Calculations with r2SCAN in VASP 6.6.1 yield the electron affinity, ionisation energy, surface energy and mean nearest-neighbour distance of 16 films with (001) faces, which the table collects.

<table>
<tr><th>crystal</th><th>crystal structure</th><th>film</th><th>electron affinity (eV)</th><th>ionisation energy (eV)</th><th>surface energy (J/m²)</th><th>mean nearest-neighbour distance (Å)</th></tr>
<tr><td>TaNO(001)</td><td>P2_1/c</td><td>10.3 Å</td><td>4.98</td><td>7.2</td><td>1.84</td><td>1.9671</td></tr>
<tr><td>RhAsTe(001)</td><td>P2_13</td><td>12.3 Å</td><td>4.71</td><td>4.9</td><td>0.92</td><td>2.4962</td></tr>
<tr><td>CdO(001)</td><td>rock salt</td><td>4.7 Å</td><td>4.64</td><td>5.0</td><td>0.76</td><td>2.3506</td></tr>
<tr><td>TiO2(001)</td><td>C2/m</td><td>6.3 Å</td><td>4.22</td><td>7.2</td><td>0.62</td><td>1.8593</td></tr>
<tr><td>BaMoS4(001)</td><td>I4_1/a</td><td>4.1 Å</td><td>4.14</td><td>6.1</td><td>0.20</td><td>2.3525</td></tr>
<tr><td>MgTe(001)</td><td>rock salt</td><td>17.9 Å</td><td>4.09</td><td>5.2</td><td>0.28</td><td>2.9013</td></tr>
<tr><td>Sc2TaNbO8(001)</td><td>Immm</td><td>3.4 Å</td><td>4.08</td><td>6.6</td><td>1.07</td><td>2.0106</td></tr>
<tr><td>CsI3(001)</td><td>Pnma</td><td>5.0 Å</td><td>3.93</td><td>6.3</td><td>0.09</td><td>3.1545</td></tr>
<tr><td>SnSe(001)</td><td>rock salt</td><td>15.0 Å</td><td>3.77</td><td>4.0</td><td>0.20</td><td>2.8449</td></tr>
<tr><td>SiGeO4(001)</td><td>P2_1/c</td><td>4.7 Å</td><td>3.51</td><td>8.5</td><td>1.12</td><td>1.6441</td></tr>
<tr><td>Al2O3(001)</td><td>C2/m</td><td>10.9 Å</td><td>3.27</td><td>6.8</td><td>1.74</td><td>1.7598</td></tr>
<tr><td>ZnSi2SnO6(001)</td><td>C2/c</td><td>10.2 Å</td><td>3.04</td><td>6.2</td><td>0.64</td><td>1.6870</td></tr>
<tr><td>Hf2N2O(001)</td><td>C2/c</td><td>4.8 Å</td><td>1.89</td><td>2.6</td><td>2.27</td><td>1.9775</td></tr>
<tr><td>HfO2(001)</td><td>rutile</td><td>8.0 Å</td><td>1.66</td><td>5.4</td><td>2.31</td><td>1.9894</td></tr>
<tr><td>MgO(001)</td><td>rock salt</td><td>10.5 Å</td><td>1.15</td><td>5.4</td><td>1.10</td><td>2.0909</td></tr>
<tr><td>CsI(001)</td><td>rock salt</td><td>11.7 Å</td><td>1.13</td><td>5.7</td><td>0.08</td><td>3.8710</td></tr>
</table>

The highest surface energy in the table belongs to HfO2(001), the lowest surface energy to CsI(001). A larger mean nearest-neighbour distance is, for the most part, accompanied by a lower surface energy.

HfO2(001) and ZnSi2SnO6(001) depart from this pattern. The mean nearest-neighbour distance is larger for HfO2(001) (1.9894 Å) than for ZnSi2SnO6(001) (1.6870 Å), yet the surface energy of HfO2(001), at 2.31 J/m², is higher than the 0.64 J/m² found for ZnSi2SnO6(001). Taking the 10 crystals that contain oxygen as a group, their mean surface energy is 1.35 J/m², against 0.30 J/m² for all others.